Crystals of space group I-4: Debye temperature, band gap, lattice parameter a and longitudinal speed of sound

Below are Debye temperature, band gap, lattice parameter a and longitudinal speed of sound of 9 crystals of space group I-4. All values were calculated with HSE06 using the unnamed code.

\begin{tabular}{lrrrr}
\hline
crystal & elastic Debye temperature (K) & band gap (eV) & a (Å) & longitudinal speed of sound (km/s) \\
\hline
AlGaSe5 & 242 & 2.45 & 7.43 & 3.285 \\
CaMgGaAgSe4 & 185 & 2.41 & 6.23 & 3.824 \\
LiGa2AgSe4 & 232 & 2.30 & 5.96 & 3.847 \\
Ga2CuAgSe4 & 246 & 1.32 & 5.82 & 4.100 \\
ZnAlGaSiAs4 & 375 & 1.93 & 5.66 & 5.476 \\
NaCdAgSiS4 & 251 & 2.57 & 5.53 & 4.476 \\
LiCdAgSiS4 & 282 & 2.84 & 5.51 & 4.598 \\
BaSrAgSbO6 & 319 & 2.24 & 5.51 & 4.993 \\
Ag2AsPN4 & 482 & 2.72 & 4.96 & 6.333 \\
\hline
\end{tabular}

Of all entries, Ag2AsPN4 reaches the highest longitudinal speed of sound (6.333 km/s), while AlGaSe5 has the lowest (3.285 km/s). As a rule, the entries with higher longitudinal speeds of sound also show higher Debye temperatures. Counterexample: CaMgGaAgSe4, longitudinal speed of sound 3.824 km/s, Debye temperature 185 K, against AlGaSe5, longitudinal speed of sound 3.285 km/s, Debye temperature 242 K. The longitudinal speed of sound is higher for CaMgGaAgSe4, the Debye temperature lower. For the remaining entries the mean longitudinal speed of sound is 5.175 km/s, against 3.764 km/s for the 4 that contain selenium.